Table of mean nearest-neighbour distance and band gap, calculated with r2SCAN+D3(BJ) in GPAW 26.7.0, covering 11 crystals that contain rubidium.

| crystal | structure | mean nearest-neighbour distance (Å) | band gap (eV) |
|---|---|---|---|
| RbBe2BO3F2 | R32 | 1.60 | 7.0 |
| RbMgF3 | cubic perovskite | 2.19 | 8.4 |
| Rb2LiInCl6 | Fm-3m | 2.72 | 3.6 |
| CsRbLiInCl6 | F-43m | 2.74 | 3.6 |
| Rb2O | antifluorite | 2.91 | 1.9 |
| RbLiSe | P4/nmm | 2.91 | 3.1 |
| RbH | rock salt | 2.96 | 3.3 |
| CsRbH2 | P4/mmm | 3.07 | 2.4 |
| Rb2S | antifluorite | 3.34 | 2.4 |
| Rb2Se | antifluorite | 3.46 | 2.2 |
| Rb2Te | antifluorite | 3.67 | 2.3 |

The largest mean nearest-neighbour distance in the table is that of Rb2Te (3.67 Å), the smallest that of RbBe2BO3F2 (1.60 Å). The mean nearest-neighbour distance broadly runs against the band gap: a larger band gap usually comes with a smaller mean nearest-neighbour distance. Compare Rb2S with Rb2O: Rb2S has the larger band gap (2.4 eV against 1.9 eV) but the larger mean nearest-neighbour distance (3.34 Å against 2.91 Å). Moving one element down its group gives Rb2O 2.91 Å, Rb2S 3.34 Å, Rb2Se 3.46 Å, Rb2Te 3.67 Å, a rise in the mean nearest-neighbour distance at every step.